## Calculated ionisation energy, minimum direct gap and electron affinity of films with (010) faces

The table below lists the ionisation energy, minimum direct gap and electron affinity of 13 films with (010) faces, as calculated with LDA in CP2K. The geometries were not relaxed in the present calculations. They had been relaxed earlier with PBEsol.

```
crystal            crystal structure    film  ionisation energy (eV)  minimum direct gap (eV)  electron affinity (eV)
Al5InAs3P3(010)                   Cm   6.0 Å                    5.52                    0.360                    5.16
Cu2BrCl(010)                  Pmc2_1  19.8 Å                    5.18                    0.697                    4.48
AlB3As2P2(010)                    Cm   3.4 Å                    5.60                    1.345                    4.26
Ga4SbAsP2(010)                    Cm   8.0 Å                    5.12                    1.337                    4.22
Al2Ga3Sb3As2(010)                 Cm   8.4 Å                    4.96                    0.784                    4.18
CsI3(010)                       Pnma  17.0 Å                    5.83                    1.738                    4.16
Al3InBi3As(010)                   Cm   8.9 Å                    4.78                    0.985                    4.09
AlGaInAs3(010)                  Imm2   4.1 Å                    5.29                    1.327                    3.97
Ga4InAs2P3(010)                   Cm   4.0 Å                    5.49                    1.774                    3.86
Sc2InN3(010)                    Immm   4.5 Å                    4.52                    1.560                    3.14
Mg2ZnO3(010)                    Immm   4.2 Å                    5.33                    2.242                    3.09
AlHO2(010)                      Pnma   7.1 Å                    6.79                    3.884                    2.91
ZrO2(010)                     P2_1/c  10.4 Å                    3.92                    2.147                    1.77
```

The ionisation energy ranges from 3.92 eV for ZrO2(010) to 6.79 eV for AlHO2(010). The data do not show any evident connection between the ionisation energy and the minimum direct gap. An almost identical ionisation energy, 5.52 eV for Al5InAs3P3(010) and 5.49 eV for Ga4InAs2P3(010), does not lead to a similar minimum direct gap. The values are 0.360 eV and 1.774 eV.